The table lists minimum direct gap, electron affinity and ionisation energy for 8 films that contain zinc. I calculated every value with LDA, running GPAW. For the geometries, I used structures relaxed with PBEsol.

| crystal | crystal structure | film | minimum direct gap (eV) | electron affinity (eV) | ionisation energy (eV) |
|---|---|---|---|---|---|
| MgZnCdO3(100) | Imm2 | 10.0 Å | 0.9 | 5.00 | 5.916 |
| Zn2TeSe(11-20) | P3m1 | 10.3 Å | 1.6 | 3.97 | 5.567 |
| ZnGeN2(010) | Pna2_1 | 9.6 Å | 1.7 | 4.70 | 6.388 |
| ZnGa2S4(101) | – | 9 Å, S at the surface | 2.0 | 4.49 | 6.459 |
| MgZnSe2(11-20) | P3m1 | 10.2 Å | 2.2 | 4.03 | 6.194 |
| Zn2SeS(11-20) | P3m1 | 7.8 Å | 2.3 | 3.91 | 6.208 |
| Zn3Se2S(100) | Cmc2_1 | 5.9 Å | 2.4 | 3.93 | 6.292 |
| ZnS(11-20) | wurtzite | 5.7 Å | 2.7 | 3.76 | 6.431 |

Crystals with a larger electron affinity mostly have a smaller minimum direct gap, though not in every case. Against this, ZnGa2S4(101) has a larger electron affinity than Zn2TeSe(11-20) (4.49 eV against 3.97 eV), while its minimum direct gap is larger: 2.0 eV against 1.6 eV.

In terms of minimum direct gap, the range runs from 0.9 eV for MgZnCdO3(100) up to 2.7 eV for ZnS(11-20). For Zn2TeSe(11-20) and Zn3Se2S(100), a similar electron affinity (3.97 eV, 3.93 eV) goes with a clearly different minimum direct gap (1.6 eV, 2.4 eV). A mean minimum direct gap of 2.4 eV holds for the 4 crystals that contain sulfur, compared with 1.6 eV for the others.